The table holds calculated density of states near the Fermi level and work function of 8 films with (010) faces. Method: PBE. Program: SIESTA. These calculations start from structures relaxed with another method, PBEsol.

```
crystal         crystal structure    film  DOS within 0.2 eV of the Fermi level (states/eV per atom)  work function (eV)
ScCoSi(010)                  Pnma   4.0 Å                                                       0.90                 3.0
Al3CoRhRu(010)               Amm2  10.3 Å                                                       0.52                 4.6
TaNb2WO8(010)                Cmm2  10.5 Å                                                       0.40                 4.0
WMo3(010)                    Immm   4.4 Å                                                       1.03                 4.1
CuSe2(010)                   Pnnm  12.2 Å                                                       0.53                 5.0
TiPdSi2(010)               Pmn2_1  17.2 Å                                                       0.51                 4.6
TiMo2(010)                 P2_1/m   6.6 Å                                                       1.09                 4.2
Ba3Al2Si2(010)               Immm  10.0 Å                                                       0.59                 1.2
```

Sorting by work function gives no clear order in the density of states near the Fermi level.